Listed below are the surface energy and mean nearest-neighbour distance of 9 films with (001) faces. The values were calculated with GPAW at the PBEsol level.

```json
[
  {"crystal": "BaBr2(001)", "crystal structure": "Pnma", "film": "9.9 Å", "surface energy (J/m²)": 0.220, "mean nearest-neighbour distance (Å)": 3.18},
  {"crystal": "SnTe(001)", "crystal structure": "rock salt", "film": "12.6 Å", "surface energy (J/m²)": 0.224, "mean nearest-neighbour distance (Å)": 2.96},
  {"crystal": "Ti(001)", "crystal structure": "fcc", "film": "16.2 Å", "surface energy (J/m²)": 1.780, "mean nearest-neighbour distance (Å)": 2.81},
  {"crystal": "CuAu2(001)", "crystal structure": "C2/c", "film": "11.4 Å", "surface energy (J/m²)": 1.095, "mean nearest-neighbour distance (Å)": 2.70},
  {"crystal": "Li9Al4(001)", "crystal structure": "C2/m", "film": "5.2 Å", "surface energy (J/m²)": 0.623, "mean nearest-neighbour distance (Å)": 2.69},
  {"crystal": "ScSi(001)", "crystal structure": "Cmcm", "film": "12.7 Å", "surface energy (J/m²)": 1.618, "mean nearest-neighbour distance (Å)": 2.57},
  {"crystal": "TiTa2Si6(001)", "crystal structure": "C222", "film": "13.1 Å", "surface energy (J/m²)": 2.628, "mean nearest-neighbour distance (Å)": 2.56},
  {"crystal": "NiRuSiGe(001)", "crystal structure": "P2_1", "film": "9.3 Å", "surface energy (J/m²)": 2.242, "mean nearest-neighbour distance (Å)": 2.35},
  {"crystal": "CoWB(001)", "crystal structure": "Pnma", "film": "13.1 Å", "surface energy (J/m²)": 4.365, "mean nearest-neighbour distance (Å)": 2.15}
]
```

A broad inverse correlation between surface energy and mean nearest-neighbour distance is observed, with a higher surface energy mostly going together with a smaller mean nearest-neighbour distance. This tendency is not followed by Ti(001) and Li9Al4(001). Although the surface energy of Ti(001) is higher (1.780 J/m² against 0.623 J/m²), its mean nearest-neighbour distance of 2.81 Å is larger than the 2.69 Å of Li9Al4(001). Among the crystals listed, CoWB(001) exhibits the highest surface energy, at 4.365 J/m², while BaBr2(001) exhibits the lowest, at 0.220 J/m².